We calculated the volume per atom and formation energy of 10 crystals of four elements with MACE-MPA-0, using MACE. The values are collected below.

| crystal | volume per atom (Å³) | formation energy (eV/atom) |
|---|---|---|
| Mg2InTlH6 (P4/mmm) | 12.65 | 0.03 |
| Nb3Al4Co3Cu2 (C222) | 14.43 | −0.07 |
| Nb3WC2N2 (Pm) | 10.98 | −0.50 |
| ScAl6GaN8 (F-43m) | 11.28 | −1.31 |
| LuPb2AsO6 (P4/mmm) | 13.80 | −1.79 |
| CaMgZnO3 (P3m1) | 14.25 | −2.33 |
| Na2Al3AgO6 (C2/m) | 10.31 | −2.39 |
| Sr2NbSnO6 (Fm-3m) | 13.88 | −2.59 |
| BaTi3Pb2O9 (Cmmm) | 12.75 | −2.70 |
| La2AlRuO6 (I4/m) | 11.94 | −2.82 |

The formation energy varies without a clear pattern when the crystals are ordered by volume per atom. Nb3Al4Co3Cu2 has the largest volume per atom, at 14.43 Å³. Na2Al3AgO6 has the smallest, at 10.31 Å³.